Calculations with PBE0@PBE, run in GPAW 26.7.0, supplied the minimum direct gaps of the 9 crystals that contain silicon collected in the table below. These calculations started from structures already relaxed with PBE. Unlike the other columns, the mean atomic mass needs no calculation of this kind, since it comes straight from the formula.

| crystal | mean atomic mass (u) | minimum direct gap (eV) |
|---|---|---|
| ZnSiO3 (C2/m) | 28.29 | 5.3 |
| HfSi4GeN8 (I-4) | 33.97 | 4.5 |
| Si3Ge3N8 (R3) | 29.59 | 5.2 |
| Si5PbC6 (P3m1) | 34.97 | 2.5 |
| SiSe2 (I-42d) | 62.01 | 4.2 |
| SiO2 (P6_3/mmc) | 20.03 | 7.8 |
| CdSi2SnO7 (C2) | 36.30 | 5.3 |
| HfSiO4 (Cmmm) | 45.10 | 4.4 |
| HfSi5N8 (I-4) | 30.78 | 5.4 |

Si5PbC6 has the smallest minimum direct gap in the table (2.5 eV), and SiO2 the largest (7.8 eV). Broadly speaking, a higher mean atomic mass goes hand in hand with a smaller minimum direct gap in this table.

The trend does not always hold. CdSi2SnO7 has a higher mean atomic mass than HfSi4GeN8 (36.30 u against 33.97 u), yet its minimum direct gap is larger: 5.3 eV compared with 4.5 eV. Averaged over the 4 crystals that contain oxygen, the minimum direct gap comes to 5.7 eV. The remaining crystals average 4.4 eV.